## Shear modulus, bulk modulus and density of crystals of space group P-43m

Below are the shear modulus, bulk modulus and density of 6 crystals of space group P-43m. The values are results of r2SCAN+D4 calculations carried out with the unnamed code.

\begin{tabular}{lrrr}
\hline
crystal & shear modulus (GPa) & bulk modulus (GPa) & density (g/cm³) \\
\hline
Ga3InAs4 & 41.6 & 70.26 & 5.43 \\
Al3BN4 & 159.0 & 235.45 & 3.35 \\
Al3BP4 & 65.1 & 104.61 & 2.49 \\
GaIn3As4 & 32.4 & 62.78 & 5.55 \\
Cu3AgBr4 & 5.0 & 46.76 & 5.34 \\
Al3BAs4 & 55.3 & 87.09 & 4.01 \\
\hline
\end{tabular}

The shear modulus and the density tend to change in opposite directions: crystals with a higher shear modulus mostly have a lower density. The trend is broken by Ga3InAs4 and Cu3AgBr4. With 41.6 GPa, Ga3InAs4 has a higher shear modulus than Cu3AgBr4 with 5.0 GPa, but the density of Ga3InAs4 (5.43 g/cm³) is higher than that of Cu3AgBr4 (5.34 g/cm³). The highest density in the table is that of GaIn3As4, 5.55 g/cm³, and the lowest is that of Al3BP4, 2.49 g/cm³.